# Table of lattice parameter c, mean nearest-neighbour distance and density for crystals of space group Cmme that contain arsenic

For 8 crystals of space group Cmme that contain arsenic, lattice parameter c, mean nearest-neighbour distance and density were calculated with PBEsol in VASP and are tabulated below.

| crystal | c (Å) | mean nearest-neighbour distance (Å) | density (g/cm³) |
|---|---|---|---|
| Cd3SbAs | 6.695 | 2.76 | 6.46 |
| Cd3BiAs | 6.535 | 2.77 | 7.52 |
| Mg3SbAs | 6.374 | 2.71 | 3.46 |
| Cd3AsP | 6.268 | 2.67 | 6.05 |
| Mg3AsP | 6.070 | 2.60 | 2.66 |
| Zn3AsP | 5.795 | 2.45 | 5.34 |
| NaMnFeAs2 | 5.204 | 2.49 | 5.53 |
| KMnFeAs2 | 5.178 | 2.54 | 5.21 |

Broadly, a crystal with a larger mean nearest-neighbour distance also has a larger lattice parameter c. Compared with Zn3AsP, KMnFeAs2 has a larger mean nearest-neighbour distance (2.54 Å, 2.45 Å) and still a smaller lattice parameter c (5.178 Å, 5.795 Å). Crystals that contain cadmium (3 in all) average 6.499 Å in lattice parameter c, against 5.724 Å for the remaining ones.